# Computed distance to the site's neighbours, substitution energy and change in volume per atom for point defects in crystals that contain yttrium

The table lists the calculated distance to the site's neighbours, substitution energy and change in volume per atom of 8 point defects in crystals that contain yttrium, obtained at the SevenNet-0 level with SevenNet 0.13.0.

| crystal | crystal structure | defect | mean distance to neighbours (Å) | substitution energy (eV) | change in volume (%) |
|---|---|---|---|---|---|
| Ba2YCu3O8 | P4/mmm | La-doped, cell of 28 atoms | 2.627 | -3.46 | -1.37 |
| Y3SnC | Pm-3m | S-doped, cell of 35 atoms | 2.645 | -2.38 | 2.62 |
| Y2Al3SiSn | Cm | Sb-doped, cell of 28 atoms | 2.972 | -0.18 | 0.06 |
| YScTa2O8 | P2 | F-doped, cell of 24 atoms | 2.156 | 0.51 | 0.76 |
| YRu2Si2 | I4/mmm | Ge-doped, cell of 25 atoms | 2.475 | 0.57 | 0.80 |
| ErYCu2 | Heusler | Li-doped, cell of 32 atoms | 3.066 | 0.69 | 0.81 |
| YSc2InN4 | Pmmm | S-doped, cell of 32 atoms | 2.538 | 1.13 | 3.52 |
| YScInN3 | I4mm | Si-doped, cell of 30 atoms | 2.596 | 3.30 | 5.61 |

At one end of the range was Si-doped YScInN3, with a substitution energy of 3.30 eV. At the other was La-doped Ba2YCu3O8, with -3.46 eV. Broadly, the crystals with the larger changes in volume per atom were also those with the higher substitution energies. The tendency did not hold for S-doped Y3SnC and F-doped YScTa2O8. Although S-doped Y3SnC had the larger change in volume per atom, 2.62 % against 0.76 %, its substitution energy was lower (-2.38 eV against 0.51 eV).

All defects were treated as neutral. Their energies assumed that atoms were exchanged with the pure elements.